For 9 crystals of space group P2/m, I calculated the minimum direct gaps with r2SCAN in VASP 6.6.1. The results are in the table below. The structures were not relaxed in these calculations but had been relaxed with PBEsol before. The mean atomic mass in the table is not a result of the calculations. It follows directly from the formula.

```json
[
  {"crystal": "Li4YNbN4", "mean atomic mass (u)": 27, "minimum direct gap (eV)": 1.24},
  {"crystal": "LiCu7O4", "mean atomic mass (u)": 43, "minimum direct gap (eV)": 1.07},
  {"crystal": "Cu7AgO4", "mean atomic mass (u)": 51, "minimum direct gap (eV)": 0.76},
  {"crystal": "Zn2AuSbO4", "mean atomic mass (u)": 64, "minimum direct gap (eV)": 0.37},
  {"crystal": "Li4ScNbN4", "mean atomic mass (u)": 22, "minimum direct gap (eV)": 1.22},
  {"crystal": "AlInCu2O4", "mean atomic mass (u)": 42, "minimum direct gap (eV)": 1.52},
  {"crystal": "Cd3SeS2", "mean atomic mass (u)": 80, "minimum direct gap (eV)": 0.52},
  {"crystal": "Li4LaNbN4", "mean atomic mass (u)": 32, "minimum direct gap (eV)": 1.16},
  {"crystal": "TaVO5", "mean atomic mass (u)": 45, "minimum direct gap (eV)": 1.33}
]
```

There is a general tendency for the mean atomic mass to be lower where the minimum direct gap is larger. For AlInCu2O4 and Li4ScNbN4 the tendency is reversed. The minimum direct gap is 1.52 eV for AlInCu2O4 and 1.22 eV for Li4ScNbN4, while the mean atomic mass is 42 u and 22 u, so that the mean atomic mass of AlInCu2O4 is higher despite its larger minimum direct gap. Down the group, the minimum direct gap does not change monotonically, as the series Li4ScNbN4 1.22 eV, Li4YNbN4 1.24 eV, Li4LaNbN4 1.16 eV shows. The minimum direct gap is largest for AlInCu2O4 and smallest for Zn2AuSbO4, at 1.52 eV and 0.37 eV.